# Calculated volume per atom and degree of spin polarisation near the Fermi level of crystals that contain boron

Using VASP with PBEsol, we computed volume per atom and degree of spin polarisation near the Fermi level for 9 crystals that contain boron. The values follow.

| crystal | volume per atom (Å³) | degree of spin polarisation (%) |
|---|---|---|
| CoPtB (Fmmm) | 10.5 | 51.6 |
| ErCoAgB2 (I-4m2) | 12.1 | 65.2 |
| Li3Ti2Ir3B (R3m) | 12.6 | 2.6 |
| ErCoCuB2 (I-4m2) | 11.0 | 64.1 |
| PrRu3B2 (P6/mmm) | 12.8 | 48.9 |
| ErCo3B2 (P6/mmm) | 10.4 | 64.8 |
| MnAl2B6 (C2/m) | 8.1 | 14.5 |
| AlInFe4B4 (Cmmm) | 9.6 | 11.9 |
| FeMo2B2 (P4/mbm) | 10.2 | 33.5 |

The volume per atom and the degree of spin polarisation near the Fermi level show no clear relation in this table. The largest volume per atom belongs to PrRu3B2 (12.8 Å³), the smallest to MnAl2B6 (8.1 Å³). Whether every one of these crystals can be made is not shown by such calculations. Some exist only on paper.